Point defects in crystals that contain silicon: calculated change in volume per atom, density of states near the Fermi level and distance to the site's neighbours

We calculated the change in volume per atom, density of states near the Fermi level and distance to the site's neighbours of 15 point defects in crystals that contain silicon with PBEsol in the unnamed plane-wave code. The table gives the values.

| crystal | crystal structure | defect | change in volume (%) | DOS within 0.4 eV of the Fermi level (states/eV per atom) | mean distance to neighbours (Å) |
|---|---|---|---|---|---|
| ThSi | Pnma | Sc-doped, cell of 32 atoms | -1.34 | 0.76 | 2.9911 |
| Nb3Si | Pm-3n | Sn-doped, cell of 32 atoms | 1.61 | 1.06 | 2.9243 |
| Pd2Pt2Si3Ge | Pm | 8.33% Bi, −1.6% biaxial strain in the (001) plane | 3.25 | 0.32 | 2.8298 |
| WSiGe | I4mm | As-doped, cell of 27 atoms | 0.91 | 0.22 | 2.6906 |
| Pt2SiGe | P2_1/m | Ga-doped, cell of 32 atoms | 0.14 | 0.25 | 2.6649 |
| HfTiSi2 | Pmn2_1 | Al-doped, cell of 32 atoms | 0.76 | 0.36 | 2.6626 |
| HfTi3Si4 | Pm | Ta-doped, cell of 32 atoms | -0.87 | 0.38 | 2.6472 |
| TiTaSi4 | Amm2 | Mo-doped, cell of 30 atoms | 0.22 | 0.42 | 2.6384 |
| Co3PdSi4 | R3 | 12.5% Ga | 1.25 | 0.31 | 2.6237 |
| WSi2 | I4/mmm | 5.56% Cr | 0.60 | 0.25 | 2.6123 |
| Ta2Si | I4/mcm | Ni-doped, cell of 24 atoms | -0.45 | 0.57 | 2.5670 |
| CoNi3Si4 | Pm | 8.33% Al, +2% biaxial strain in the (100) plane | 1.27 | 0.33 | 2.5603 |
| LaRhSi | P2_13 | Sn-doped, cell of 24 atoms | 2.46 | 0.48 | 2.5503 |
| La2AuPt3Si4 | C2 | Ge-doped, cell of 30 atoms | 0.54 | 0.41 | 2.5026 |
| Ti3Co3SiGe2 | P-6 | Ga-doped, cell of 27 atoms | 0.15 | 0.73 | 2.4781 |

The values did not reveal any clear link between the density of states near the Fermi level and the distance to the site's neighbours. A mean distance to the site's neighbours of 2.5540 Å was found for the 3 crystals that contain cobalt, and one of 2.6901 Å for all others. Of the crystals in the table, Sc-doped ThSi had the largest distance to the site's neighbours, at 2.9911 Å, and Ga-doped Ti3Co3SiGe2 the smallest distance to the site's neighbours, at 2.4781 Å.